## Band gap and electron affinity of films with (010) faces that contain carbon

The band gap and electron affinity shown here were obtained from r2SCAN calculations in VASP for 7 films with (010) faces that contain carbon. Before these calculations, all structures had been relaxed with PBEsol.

```
crystal         crystal structure    film  band gap (eV)  electron affinity (eV)
BaCSNCl(010)               P2_1/m   6.9 Å          4.279                     1.3
LaCO(010)                    C2/m   7.9 Å          3.181                     1.5
Rb4PdPtC4(010)               C2/m   8.0 Å          0.887                     1.6
LiC(010)                     Immm  12.0 Å          3.087                     3.4
Mg3NiC4(010)                 Immm   8.6 Å          0.342                     3.6
Si2GeSnC2(010)                 Cm   6.9 Å          0.377                     4.6
Si2Ge3C(010)                   Cm   7.2 Å          0.282                     4.7
```

Crystals with a larger band gap tended to have a smaller electron affinity. LiC(010) and Rb4PdPtC4(010) went against this. With 3.087 eV, LiC(010) had a larger band gap than Rb4PdPtC4(010), which had 0.887 eV. Even so, the electron affinity of LiC(010), 3.4 eV, was larger than that of Rb4PdPtC4(010), 1.6 eV. BaCSNCl(010) had the largest band gap of all the crystals, 4.279 eV, whereas the band gap of Si2Ge3C(010) was the smallest, 0.282 eV.